This table holds calculated values of the maximum gap near the Fermi level, distance to the site's neighbours and substitution energy for 10 cadmium-doped crystals. The calculations were done in VASP at the PBEsol level.

```
crystal      crystal structure                                                              defect  max. gap near the Fermi level (eV)  mean distance to neighbours (Å)  substitution energy (eV)
Ga3InP4                    R3m  Cd-doped, +3% biaxial strain in the (0001) plane, cell of 32 atoms                                0.61                           2.5239                     1.267
InAlN2                    P3m1                                          Cd-doped, cell of 32 atoms                                0.64                           2.2112                     4.700
Li4Zn4As3P               P-43m                                          Cd-doped, cell of 24 atoms                                0.75                           2.6298                     0.269
Ga5InP6                   P3m1                                          Cd-doped, cell of 36 atoms                                0.78                           2.4972                     1.254
Bi2Sb2Te5Se                  –                                   Cd-doped, sheet, cell of 20 atoms                                0.81                           3.0502                     0.299
Mg2VBr6                  P-31m                                          Cd-doped, cell of 27 atoms                                0.90                           2.7402                     1.999
MgZn3O4                   P3m1                                          Cd-doped, cell of 32 atoms                                0.91                           2.1541                     3.624
BiVO4                 I4_1/amd                                          Cd-doped, cell of 36 atoms                                2.27                           2.4391                     2.611
GaAlN2                      Cm                                          Cd-doped, cell of 36 atoms                                2.31                           2.1719                     5.788
AlGaO3                    C2/m                                          Cd-doped, cell of 30 atoms                                2.73                           2.2167                     7.273
```

There is a general tendency for the substitution energy to be lower in crystals whose distance to the site's neighbours is larger. Compare Cd-doped AlGaO3 with Cd-doped MgZn3O4. Although the distance to the site's neighbours of Cd-doped AlGaO3 (2.2167 Å) is larger than that of Cd-doped MgZn3O4 (2.1541 Å), the substitution energy of Cd-doped AlGaO3 (7.273 eV) is higher than that of Cd-doped MgZn3O4 (3.624 eV). For the substitution energy, the two extremes are Cd-doped AlGaO3, at 7.273 eV, and Cd-doped Li4Zn4As3P, at 0.269 eV. The defect energies are for neutral defects, with atoms exchanged with the pure elements.